## Formation energy and volume per atom in a set of crystals that contain arsenic

Here we look at 12 crystals that contain arsenic. Their formation energy and volume per atom were calculated with PBEsol in the unnamed plane-wave code and are given in the table.

| crystal | structure | formation energy (eV/atom) | volume per atom (Å³) |
|---|---|---|---|
| Hf3AsPS3 | P-6 | -1.180 | 19.233 |
| Hf2MnAs2 | Cm | -0.724 | 17.107 |
| HfMoAs4 | Cm | -0.521 | 17.866 |
| Al3InAsP3 | Pmm2 | -0.440 | 22.178 |
| Al3In2As4P | Imm2 | -0.348 | 24.240 |
| KMnRuAs2 | I-4m2 | -0.347 | 20.413 |
| AlGa2In3As6 | P1 | -0.263 | 25.290 |
| Ga2In2As3P | R3m | -0.240 | 24.718 |
| Ga4Sb2AsP | Cm | -0.185 | 24.874 |
| In4SbAsP2 | Pmm2 | -0.140 | 28.225 |
| In3AsN2 | Cmc2_1 | 0.010 | 18.787 |
| InBiSbAs | R3m | 0.070 | 26.882 |

The volume per atom and the formation energy mostly rise together here. Not every pair fits. Al3In2As4P has a volume per atom of 24.240 Å³ and In3AsN2 one of 18.787 Å³, so the volume per atom of Al3In2As4P is larger, but the formation energy of Al3In2As4P is lower: -0.348 eV/atom, compared with 0.010 eV/atom for In3AsN2. A similar exception appears for Hf3AsPS3 and HfMoAs4. Here the volume per atom of Hf3AsPS3 is larger, 19.233 Å³ against 17.866 Å³ for HfMoAs4, but the formation energy of Hf3AsPS3 is lower: -1.180 eV/atom compared with -0.521 eV/atom. If we split the table, the 3 crystals that contain hafnium come to a mean volume per atom of 18.069 Å³, compared with 23.956 Å³ for the others.